For 17 crystals that contain oxygen, the table gives the volume per atom and density as calculated in MACE 0.3.16 at the MACE-MPA-0 level. Mean atomic masses need no calculation of the kind above. They are read off the chemical formula.

| crystal | volume per atom (Å³) | density (g/cm³) | mean atomic mass (u) |
|---|---|---|---|
| V2O5 (C2/c) | 10.866 | 4.0 | 25.98 |
| TiOF (R-3m) | 10.072 | 4.6 | 27.62 |
| NaFeO2 (C2/m) | 11.277 | 4.1 | 27.71 |
| HfSi3O8 (C2/m) | 9.028 | 6.0 | 32.56 |
| Ca2FeSnO6 (P4/mmm) | 12.525 | 4.6 | 35.07 |
| SnSiO4 (P2_1/c) | 10.132 | 5.8 | 35.13 |
| Ni2CuO3 (I4/mmm) | 9.525 | 6.7 | 38.15 |
| CdFe4GeO8 (F-43m) | 11.846 | 5.4 | 38.32 |
| Si2GePbO8 (P3m1) | 21.311 | 3.0 | 38.67 |
| Ga3O4 (Fd-3m) | 11.309 | 5.7 | 39.02 |
| Sr2CuSeO6 (I4/m) | 12.180 | 5.6 | 41.38 |
| SrTi2PbO6 (I4mm) | 12.719 | 6.4 | 48.65 |
| Sr2ZrHfS2O4 (I4/m) | 17.080 | 5.6 | 57.31 |
| TaNbAg2O6 (C2/c) | 14.939 | 6.5 | 58.56 |
| LaCuPO (P4/nmm) | 16.638 | 6.2 | 62.36 |
| TaAgO3 (Fd-3m) | 14.639 | 7.6 | 67.36 |
| BaPbO3 (cubic perovskite) | 16.478 | 7.9 | 78.51 |

Compared pair by pair, the crystal whose mean atomic mass is higher usually has the larger volume per atom too. TaAgO3 and Si2GePbO8 run counter to this tendency. The mean atomic mass of TaAgO3 (67.36 u) exceeds that of Si2GePbO8 (38.67 u), whereas the volume per atom of TaAgO3 (14.639 Å³) is smaller than that of Si2GePbO8 (21.311 Å³). Also compare Ni2CuO3 with NaFeO2. Although the mean atomic mass of Ni2CuO3 is higher (38.15 u versus 27.71 u), its volume per atom is smaller (9.525 Å³ versus 11.277 Å³). With a mean atomic mass of 38.15 u for Ni2CuO3 and 38.67 u for Si2GePbO8, the two are close, yet their volumes per atom differ: 9.525 Å³ against 21.311 Å³. Of all entries, Si2GePbO8 has the largest volume per atom (21.311 Å³) and HfSi3O8 the smallest volume per atom (9.028 Å³). The mean volume per atom is 16.836 Å³ among the 3 crystals that contain lead and 12.290 Å³ among the rest.